Below are mean nearest-neighbour distance, formation energy and density of 10 crystals that contain silicon, calculated with PBEsol using VASP 6.6.1.

```json
[
  {"crystal": "Si3Sn", "structure": "Fm-3m", "mean nearest-neighbour distance (Å)": 2.8361, "formation energy (eV/atom)": 0.49, "density (g/cm³)": 4.8},
  {"crystal": "HfSi", "structure": "Cmmm", "mean nearest-neighbour distance (Å)": 2.7177, "formation energy (eV/atom)": -0.54, "density (g/cm³)": 10.1},
  {"crystal": "Ba3CaSi8", "structure": "Cmmm", "mean nearest-neighbour distance (Å)": 2.6818, "formation energy (eV/atom)": -0.36, "density (g/cm³)": 4.0},
  {"crystal": "ZrHfSiGeS2", "structure": "P-4m2", "mean nearest-neighbour distance (Å)": 2.6045, "formation energy (eV/atom)": -1.26, "density (g/cm³)": 7.2},
  {"crystal": "RuSi2", "structure": "P4/mmm", "mean nearest-neighbour distance (Å)": 2.3740, "formation energy (eV/atom)": -0.49, "density (g/cm³)": 6.1},
  {"crystal": "Co3Ni2Si10", "structure": "Immm", "mean nearest-neighbour distance (Å)": 2.2952, "formation energy (eV/atom)": -0.57, "density (g/cm³)": 5.0},
  {"crystal": "Cu2SiSnP4", "structure": "I-4", "mean nearest-neighbour distance (Å)": 2.2801, "formation energy (eV/atom)": -0.08, "density (g/cm³)": 4.3},
  {"crystal": "HgSiN2", "structure": "P3m1", "mean nearest-neighbour distance (Å)": 1.8515, "formation energy (eV/atom)": 0.10, "density (g/cm³)": 8.7},
  {"crystal": "LaSiB12", "structure": "P4/mmm", "mean nearest-neighbour distance (Å)": 1.8449, "formation energy (eV/atom)": -0.03, "density (g/cm³)": 3.5},
  {"crystal": "SiO2", "structure": "Ama2", "mean nearest-neighbour distance (Å)": 1.6193, "formation energy (eV/atom)": -2.89, "density (g/cm³)": 2.1}
]
```

The formation energy ranges from -2.89 eV/atom for SiO2 to 0.49 eV/atom for Si3Sn. In this set, the formation energy shows no clear trend with the mean nearest-neighbour distance.